Computed maximum atomic spin moment and maximum gap near the Fermi level for point defects in crystals that contain gallium

For 10 point defects in crystals that contain gallium, the table gives the maximum atomic spin moment and maximum gap near the Fermi level, all calculated in GPAW at the PBE+D3(BJ) level. The crystal structures were relaxed with PBE before these calculations.

```
crystal,crystal structure,defect,max. spin moment of an atom (μB),max. gap near the Fermi level (eV)
GaInCu2O4,P-3m1,"In vacancy, cell of 31 atoms",0.228,0.285
Al2Ga3InN6,P3m1,"N interstitial, cell of 37 atoms",0.223,0.436
Al5GaAsP5,Pmm2,"P-on-Al antisite (next to 1 As and 3 P), cell of 24 atoms",0.000,0.536
AlGa5N6,P31m,"Al interstitial, cell of 37 atoms",0.136,1.062
GaN,zinc blende,"Ga vacancy, cell of 31 atoms",0.227,1.120
ZnGa2O4,spinel,12.5% N,0.222,1.584
AlGaO3,R32,"Pb-doped, cell of 40 atoms",0.213,1.705
GaAlN2,P3m1,"Ga vacancy, cell of 35 atoms",0.228,1.987
Al5GaN6,Cm,8.33% C,0.172,2.876
BaLaGaO4,P2_12_12_1,"Cd-doped, cell of 28 atoms",0.158,3.081
```

Cd-doped BaLaGaO4 comes out on top for maximum gap near the Fermi level with 3.081 eV, while the In vacancy in GaInCu2O4 sits at the bottom with 0.285 eV. Sorting by maximum atomic spin moment doesn't bring the maximum gap near the Fermi level into any clear order here. Although the maximum atomic spin moment of the N interstitial in Al2Ga3InN6 (0.223 μB) is close to that of ZnGa2O4 with 12.5% N (0.222 μB), the maximum gap near the Fermi level is quite different: 0.436 eV for the N interstitial in Al2Ga3InN6 and 1.584 eV for ZnGa2O4 with 12.5% N.